**Summary of band gaps in crystals that contain hafnium**

This table covers 13 crystals that contain hafnium. Their band gaps were calculated in VASP at the B3LYP level. Prior to these calculations, each structure was relaxed using PBE. The mean atomic mass column is taken from the formulas rather than computed.

| crystal | mean atomic mass (u) | band gap (eV) |
|---|---|---|
| HfSiO4 (F-43m) | 45 | 6.6 |
| HfO2 (I4_1/amd) | 70 | 6.3 |
| ZrHfO4 (P-4m2) | 56 | 6.2 |
| ZrHfO4 (Pban) | 56 | 6.2 |
| ZrHf3O8 (Cmmm) | 63 | 5.7 |
| BaSrHf2O6 (Cmmm) | 68 | 5.5 |
| Hf3SiO8 (P2/m) | 58 | 4.9 |
| Hf2N2O (Cmc2_1) | 80 | 4.8 |
| HfPbO3 (cubic perovskite) | 87 | 4.0 |
| HfSnPb2O6 (Amm2) | 81 | 3.9 |
| ZrHf2SiO8 (Pmmm) | 50 | 3.9 |
| HfTiO4 (Pmma) | 48 | 3.8 |
| HfSn3S8 (R-3m) | 66 | 1.9 |

The largest band gap in the table belongs to HfSiO4 (6.6 eV), the smallest to HfSn3S8 (1.9 eV). In this table, mean atomic mass and band gap show no clear relation. Some of these crystals exist only on paper, and calculations like these cannot tell which ones can be made.